# Results for crystals of two elements: volume per atom and density

We calculated volume per atom and density for 9 crystals of two elements with revPBE+D3(BJ). VASP 6.6.1 was used for all runs. The results are listed below.

| crystal | structure | volume per atom (Å³) | density (g/cm³) |
|---|---|---|---|
| CaNi2 | cubic Laves | 14.62 | 5.96 |
| ScF3 | ReO3 type | 16.90 | 2.50 |
| MnAs | NiAs type | 14.93 | 7.22 |
| La2O3 | P-62m | 22.74 | 4.76 |
| MoS2 | R3m | 16.40 | 5.40 |
| InSe | R3m | 28.68 | 5.61 |
| KI | rock salt | 43.81 | 3.15 |
| TaN | NiAs type | 10.60 | 15.27 |
| BAs | P4/mmm | 12.30 | 5.79 |

In most cases, the crystal with the higher density has the smaller volume per atom. An exception: MnAs has a higher density than BAs (7.22 g/cm³ against 5.79 g/cm³), yet its volume per atom of 14.93 Å³ is larger than the 12.30 Å³ of BAs.

Density equals mean atomic mass over volume per atom. For MnAs the volume is larger, but the mean mass is also larger: 64.9 u compared with 42.9 u for BAs. The mass wins, so MnAs is denser. For KI the volume per atom is 43.81 Å³, the largest value here. For TaN it is 10.60 Å³, the smallest value.